# Calculated mean nearest-neighbour distance and band gap for sheets that contain selenium

Entries: 16 sheets that contain selenium. Columns: mean nearest-neighbour distance and band gap, as calculated with optB88-vdW in CP2K 2026.2.

```
crystal             form  mean nearest-neighbour distance (Å)  band gap (eV)
TiSe2       single layer                               2.5696          0.000
BiSb5Se9    single layer                               2.8822          0.673
WMoSe4          2 layers                               2.5595          1.255
ZrHfSnSe5S  single layer                               2.6309          0.546
PtSe2       single layer                               2.5422          1.307
HfSnSe4     single layer                               2.7105          0.000
NbMoSe2S2   single layer                               2.4827          0.000
BiSb3Se6    single layer                               2.8556          0.687
W3SeS5      single layer                               2.4365          1.808
Sn3Te2Se3S  single layer                               2.7813          0.000
InSe        single layer                               2.6907          1.420
TaW2SeS5    single layer                               2.4442          0.000
TaSe2       single layer                               2.6167          0.000
GeSnBi4Se8  single layer                               2.8671          0.000
ZrHfSnSe6   single layer                               2.6742          0.409
InSbTe2Se   single layer                               2.9799          0.564
```

The mean band gap is 1.021 eV among the 3 crystals that contain tungsten and 0.431 eV among the rest. No clear link between the band gap and the mean nearest-neighbour distance is visible here.